# A table of maximum gap near the Fermi level, defect formation energy and maximum shift of a host atom for point defects in crystals that contain germanium

For 8 point defects in crystals that contain germanium we calculated the maximum gap near the Fermi level, defect formation energy and maximum shift of a host atom with PBE, using VASP 6.6.1, and the results are collected in the table below.

```
crystal    crystal structure                                             defect  max. gap near the Fermi level (eV)  defect formation energy (eV)  max. shift of a host atom (Å)
SiGe3O8                 Immm          O vacancy (site 3 of 3), cell of 35 atoms                                1.49                         4.285                          0.106
SiGe5N8                  I-4                   O interstitial, cell of 29 atoms                                1.69                         1.153                          0.594
Si3GeO8                 Cmmm                   O interstitial, cell of 25 atoms                                3.51                         4.469                          0.692
Zr2SiGeO8                I-4  Ge-on-Zr antisite (site 1 of 2), cell of 24 atoms                                1.98                         7.532                          0.230
SiGeO4                   I-4                Ge-on-Si antisite, cell of 30 atoms                                4.31                         3.520                          0.147
LiNbGeO5                Pnma                Li-on-Nb antisite, cell of 32 atoms                                2.58                        11.910                          0.417
Si11Ge                  Pmm2                   H interstitial, cell of 25 atoms                                0.36                         1.416                          0.500
GeSn3O8                 Pmm2          O vacancy (site 8 of 8), cell of 23 atoms                                1.29                         3.605                          0.633
```

Across this set, knowing the defect formation energy of a crystal says little about its maximum shift of a host atom.

All defects are taken as neutral, with energies referred to atoms exchanged with the pure elements.